For 12 crystals that contain aluminium, the minimum direct gaps were calculated with HSE06@PBE in GPAW and are given in the table. Before these calculations, the structures were relaxed with PBE+D3(BJ). The mean atomic mass is given by the composition and needs no calculation.

```
crystal     structure  minimum direct gap (eV)  mean atomic mass (u)
AlHO2            Pnnm                      7.9                    15
Al3B5N8            Pm                      3.3                    15
Al2AsNO8         P222                      4.9                    23
Al2Ga3B3N8       Pmm2                      3.1                    25
AlPS4           P-42c                      3.9                    31
AlGa5N6         P-6m2                      2.9                    38
Al2SeS         P6_3mc                      3.1                    41
Al2SeS           P3m1                      3.2                    41
InAlN2           Amm2                      1.2                    42
AlB5As6         P-6m2                      1.1                    44
Al6TeSe2S3         Cm                      2.1                    45
Al4Se3S         P-6m2                      2.9                    47
```

Among these crystals, the minimum direct gap is largest for AlHO2 (7.9 eV) and smallest for AlB5As6 (1.1 eV). The minimum direct gap tends to fall as the mean atomic mass rises across the table. Compared with InAlN2, Al4Se3S goes against the tendency. Its mean atomic mass is higher (47 u against 42 u), but its minimum direct gap is larger (2.9 eV against 1.2 eV). Whether all of these crystals can be made is not shown by the calculations. Some exist only on paper.